## Crystals that contain magnesium: calculated volume per atom and effective hole mass

In what follows, 9 crystals that contain magnesium are compared by their volume per atom and effective hole mass, all calculated with LDA in VASP.

| crystal | structure | volume per atom (Å³) | hole mass (mₑ) |
|---|---|---|---|
| MgZnSe2 | P6_3mc | 23.507 | 0.323 |
| Mg5SeS4 | I4/mmm | 17.462 | 0.458 |
| Mg8S3O5 | C2 | 15.475 | 0.926 |
| MgCN2 | R-3m | 10.442 | 1.142 |
| Mg3Cd5S8 | Pm | 23.235 | 0.451 |
| Mg5Te3Se2 | R-3m | 22.894 | 0.349 |
| LaMgAlO4 | I4mm | 11.488 | 2.214 |
| MgZrN2 | P3m1 | 12.303 | 0.561 |
| Mg2PtO4 | Imma | 10.763 | 1.522 |

At the top of the range in effective hole mass stands LaMgAlO4 with 2.214 mₑ, while MgZnSe2, with 0.323 mₑ, sits at the bottom. Crystals with a larger volume per atom mostly have a smaller effective hole mass. An exception appears with LaMgAlO4 and MgCN2. Although LaMgAlO4 has the larger volume per atom (11.488 Å³ against 10.442 Å³), its effective hole mass of 2.214 mₑ is larger than the 1.142 mₑ of MgCN2.